# Computed formation energy, mean nearest-neighbour distance and density of crystals that contain germanium

Each row is one of 11 crystals that contain germanium, and the columns give the formation energy, mean nearest-neighbour distance and density. The numbers are calculated, using PBEsol as implemented in VASP 6.6.1.

```
crystal             formation energy (eV/atom)  mean nearest-neighbour distance (Å)  density (g/cm³)
Cs4TiGeCl12 (R-3m)                      -1.707                                 2.61              3.4
Be3GeC2 (P6_3/mmc)                       0.499                                 1.97              4.0
Y3SiGeF (Pmm2)                          -1.221                                 2.58              4.7
GeSn6C (Pm)                              0.392                                 2.43              6.0
NbGe2B (P3m1)                            0.227                                 2.29              6.2
Co2SiGe (P4/mmm)                        -0.338                                 2.44              8.1
HfSiGe (F222)                           -0.563                                 2.66              9.4
HfCo5NiGe6 (Cmm2)                       -0.399                                 2.42              9.7
CoPdGe (P4/nmm)                         -0.355                                 2.37             10.0
GaIr2Ge (P2_1/c)                        -0.322                                 2.50             14.8
CdRe6GeC2 (P4/mmm)                       0.540                                 2.20             16.2
```

If you sort by mean nearest-neighbour distance, the formation energy tends to drop as you go along. It is a tendency, not a strict rule. GaIr2Ge and HfCo5NiGe6 go against the trend. GaIr2Ge has the larger mean nearest-neighbour distance of the two (2.50 Å versus 2.42 Å), but its formation energy of -0.322 eV/atom is higher than the -0.399 eV/atom we get for HfCo5NiGe6. Of all the crystals here, HfSiGe has the largest mean nearest-neighbour distance, at 2.66 Å, and Be3GeC2 has the smallest, at 1.97 Å.

Whether all of these crystals can be made is not something these calculations show. Some exist only on paper.